The mean nearest-neighbour distance and surface energy of 10 films with (001) faces that contain germanium were computed in UPET at the PET-MAD-S 1.6 level and are listed here.

```
crystal           crystal structure    film  mean nearest-neighbour distance (Å)  surface energy (J/m²)
PdGe(001)                      Pnma   6.3 Å                                2.484                  1.191
Ti2WGe6(001)                   C222  13.4 Å                                2.602                  1.413
TiTa2Si4Ge2(001)               C222   6.7 Å                                2.598                  2.382
Ta3Si5Ge(001)                    C2  13.2 Å                                2.570                  2.300
PdPtSiGe(001)                P2_1/m   6.1 Å                                2.426                  1.067
PtGe(001)                      Pnma  15.2 Å                                2.508                  1.154
MoGe2(001)                     Pnma   4.3 Å                                2.521                  2.325
NiPdGe(001)                  P4/nmm  18.6 Å                                2.411                  1.175
SrGeF6(001)                   Fm-3m  12.6 Å                                1.867                  0.354
HfGeO4(001)                    P2/c   4.9 Å                                1.893                  1.253
```

In most pairs, the crystal with the larger mean nearest-neighbour distance also has the higher surface energy. The tendency fails for PtGe(001) and HfGeO4(001). Although PtGe(001) has the larger mean nearest-neighbour distance, 2.508 Å against 1.893 Å, its surface energy of 1.154 J/m² is lower than the 1.253 J/m² of HfGeO4(001). The mean nearest-neighbour distance barely differs between PtGe(001) (2.508 Å) and MoGe2(001) (2.521 Å), while the surface energy does: 1.154 J/m² against 2.325 J/m². The largest mean nearest-neighbour distance in the table belongs to Ti2WGe6(001), at 2.602 Å, and the smallest to SrGeF6(001), at 1.867 Å.